For 9 point defects in crystals that contain sulfur, the gap between filled and empty levels, maximum shift of a host atom and defect formation energy were calculated with r2SCAN+D3(BJ), using the unnamed plane-wave code, and the results are collected in the following table.

```
crystal	crystal structure	defect	gap between filled and empty levels (eV)	max. shift of a host atom (Å)	defect formation energy (eV)
Zn2SeS	P3m1	Zn interstitial, cell of 37 atoms	0.8	0.1	3.1
Hf2PtS6	P-3m1	Pt vacancy, cell of 35 atoms	0.5	0.9	4.2
HfSn2SeS5	P3m1	Hf-on-Sn antisite (next to 6 S), cell of 36 atoms	0.6	0.0	-3.3
Mo4Te3S5	P3m1	Te vacancy (site 1 of 3), cell of 35 atoms	0.0	0.0	1.9
Zr2TiSe4S2	P3m1	Se vacancy (site 1 of 4), cell of 35 atoms	0.0	0.0	3.7
WSeS	P-6m2	S vacancy (site 1 of 2), cell of 47 atoms	0.4	0.1	3.8
Mo3TeSeS4	Cm	Te interstitial, cell of 28 atoms	0.7	1.6	4.9
Hf3Se5S	Cm	Hf vacancy (next to 1 S and 5 Se), cell of 26 atoms	0.0	0.2	8.2
Li2In2SeS3	C2	Se-on-S antisite (site 2 of 2), cell of 48 atoms	2.5	0.1	0.3
```

Crystals with a larger maximum shift of a host atom tend, on the whole, to have a higher defect formation energy as well. One departure concerns the Se-on-S antisite in Li2In2SeS3 and the Se vacancy in Zr2TiSe4S2. With a maximum shift of a host atom of 0.1 Å, the Se-on-S antisite in Li2In2SeS3 exceeds the Se vacancy in Zr2TiSe4S2 (0.0 Å), while its defect formation energy, at 0.3 eV, is lower than that of the Se vacancy in Zr2TiSe4S2, at 3.7 eV. Of the crystals listed, the Hf vacancy in Hf3Se5S has the highest defect formation energy, at 8.2 eV, and the Hf-on-Sn antisite in HfSn2SeS5 the lowest defect formation energy, at -3.3 eV. All defects are taken to be neutral. Their energies are given for atoms exchanged with the pure elements.